**Table: formation energy and mean nearest-neighbour distance for crystals that contain vanadium**

The table below lists the formation energy and mean nearest-neighbour distance of 9 crystals that contain vanadium, all calculated with PBEsol in VASP 6.6.1.

| crystal | structure | formation energy (eV/atom) | mean nearest-neighbour distance (Å) |
|---|---|---|---|
| TiVMo | Imma | 0.24 | 2.66 |
| K2VAgSe4 | Fddd | -0.82 | 2.59 |
| VW3Si7Ge | Imm2 | -0.42 | 2.56 |
| ScVGaAs | Pmn2_1 | -0.55 | 2.56 |
| V2MnGa2Ni3 | Pn-3m | -0.31 | 2.47 |
| Zr3V3C4 | P3m1 | -0.46 | 2.12 |
| BaSrVGaO6 | F-43m | -2.61 | 2.07 |
| HfV4N5 | Immm | -1.31 | 2.03 |
| V2InTlO6 | R3 | -1.63 | 1.77 |

In terms of formation energy, BaSrVGaO6 sits at the low end with -2.61 eV/atom and TiVMo at the high end with 0.24 eV/atom. There is a rough trend that the formation energy is higher where the mean nearest-neighbour distance is larger. The trend breaks for K2VAgSe4 and V2MnGa2Ni3. K2VAgSe4 has a mean nearest-neighbour distance of 2.59 Å and V2MnGa2Ni3 one of 2.47 Å, yet the formation energy is -0.82 eV/atom for K2VAgSe4 and -0.31 eV/atom for V2MnGa2Ni3, so lower for K2VAgSe4.